## Calculated ionisation energy and band gap for films that contain aluminium

Calculated with PBE+D3(BJ) in CP2K 2026.2, the ionisation energy and band gap of 9 films that contain aluminium are listed here. Structures come from an earlier relaxation with LDA.

\begin{tabular}{lrrrr}
\hline
crystal & crystal structure & film & ionisation energy (eV) & band gap (eV) \\
\hline
Al2O3(0001) & – & 9 Å, Al at the surface & 6.35 & 5.0 \\
La2AlGaO6(11-20) & R-3 & 10.8 Å & 6.24 & 3.4 \\
Al3GaO6(0001) & – & 9 Å, Ga at the surface & 6.23 & 4.0 \\
AlN(110) & zinc blende & 13.8 Å & 5.51 & 2.7 \\
GaAlAs2(010) & Cm & 4.0 Å & 5.48 & 1.9 \\
Al3GaSbAs3(010) & Cm & 4.1 Å & 5.45 & 1.7 \\
Al4C3(11-20) & R-3m & 6.6 Å & 4.63 & 1.4 \\
Al3InO6(0001) & – & 9 Å, In at the surface & 4.32 & 2.0 \\
LuAl3O6(0001) & – & 9 Å, Lu at the surface & 1.80 & 1.2 \\
\hline
\end{tabular}

Of all entries, Al2O3(0001) has the largest band gap (5.0 eV) and LuAl3O6(0001) the smallest (1.2 eV). Ionisation energy and band gap tend to rise together in this table. An exception is Al3GaSbAs3(010). Its ionisation energy, 5.45 eV, is higher than that of Al3InO6(0001), 4.32 eV, but its band gap, 1.7 eV, is smaller than the 2.0 eV of Al3InO6(0001).